## The mean nearest-neighbour distance, maximum zone-centre phonon frequency without LO shift and minimum optical phonon frequency of crystals of space group P-1 from calculation

The table lists the mean nearest-neighbour distance, maximum zone-centre phonon frequency without LO shift and minimum optical phonon frequency of 11 crystals of space group P-1. All values were calculated with HSE06+D3(BJ) in the unnamed code.

| crystal | mean nearest-neighbour distance (Å) | max. phonon at Γ, no LO shift (cm⁻¹) | min. optical phonon at Γ (cm⁻¹) |
|---|---|---|---|
| C4S3Br4 | 1.7075 | 1464 | 23.70 |
| C4S3F4 | 1.4743 | 1581 | 29.07 |
| C8NCl4 | 1.4488 | 2333 | 28.31 |
| HgH4C3NF2 | 1.4280 | 3246 | 39.40 |
| SnAs2H22C16Br6F2 | 1.3802 | 3236 | 23.02 |
| PH2SeC8F3 | 1.3417 | 3252 | 29.24 |
| PH2C8OF3 | 1.2981 | 3254 | 30.50 |
| H5C9Cl | 1.2062 | 3236 | 24.18 |
| PH13C16O2 | 1.1834 | 3264 | 38.51 |
| H10C15O2 | 1.1453 | 3258 | 36.08 |
| H5C5N3O | 1.1420 | 3638 | 55.88 |

C4S3Br4 has the largest mean nearest-neighbour distance of the table, 1.7075 Å. H5C5N3O has the smallest, 1.1420 Å. The table shows a tendency. A larger mean nearest-neighbour distance usually comes with a lower maximum zone-centre phonon frequency without LO shift.

An exception appears with PH2SeC8F3 and H5C9Cl. With 1.3417 Å, PH2SeC8F3 has the larger mean nearest-neighbour distance, while H5C9Cl has 1.2062 Å. The maximum zone-centre phonon frequency without LO shift of PH2SeC8F3, 3252 cm⁻¹, is higher than the 3236 cm⁻¹ of H5C9Cl. A similar mean nearest-neighbour distance does not imply a similar maximum zone-centre phonon frequency without LO shift. C8NCl4 has 1.4488 Å and HgH4C3NF2 has 1.4280 Å. The maximum zone-centre phonon frequencies without LO shift are 2333 cm⁻¹ and 3246 cm⁻¹. The results do not establish that all of these crystals can be made. Several may exist only on paper.